Crystals that contain tin: Young's modulus, bulk modulus and band gap

I calculated the Young's modulus, bulk modulus and band gap of 16 crystals that contain tin with PBE in VASP 6.6.1, and the results are in the table below. The mean atomic mass needs no calculation of this kind, since it follows from the formula of each crystal.

```
crystal,Young's modulus (GPa),bulk modulus (GPa),band gap (eV),mean atomic mass (u)
SiSn3 (P-4m2),66,43.8,0.00,96
Sn2SeS (R-3m),75,51.0,0.00,87
Sc3SnC (Pm-3m),193,101.8,0.00,53
AgSn2 (fluorite),8,55.0,0.00,115
SnAs (rock salt),87,64.0,0.00,97
Si7Sn (P-4m2),132,79.3,0.29,39
SnSe2 (Fd-3m),47,30.3,0.36,92
Si5Sn3 (P-43m),102,62.2,0.39,62
SnPb2SeS2 (Cm),57,39.3,0.40,113
SnSeS (Imma),54,34.1,0.42,77
Tl2SnAs2S6 (P-3),30,23.8,0.98,79
Cs2SnBr6 (Fm-3m),10,7.8,1.46,96
Li2SnTeO6 (R3),212,125.0,1.77,36
Ba2SnO4 (Pbam),93,88.8,1.98,65
SrHf2SnO6 (P4/mmm),228,165.1,2.95,66
Cs2SnF6 (P-3m1),21,18.8,5.32,55
```

As a rule, a higher Young's modulus goes with a higher bulk modulus in this table, with some exceptions. Compare SnSe2 and AgSn2: the Young's modulus is higher for SnSe2 (47 GPa, against 8 GPa), but the bulk modulus is lower (30.3 GPa, against 55.0 GPa). For the 3 crystals that contain oxygen, the average bulk modulus is 126.3 GPa. For all the others it is 47.0 GPa.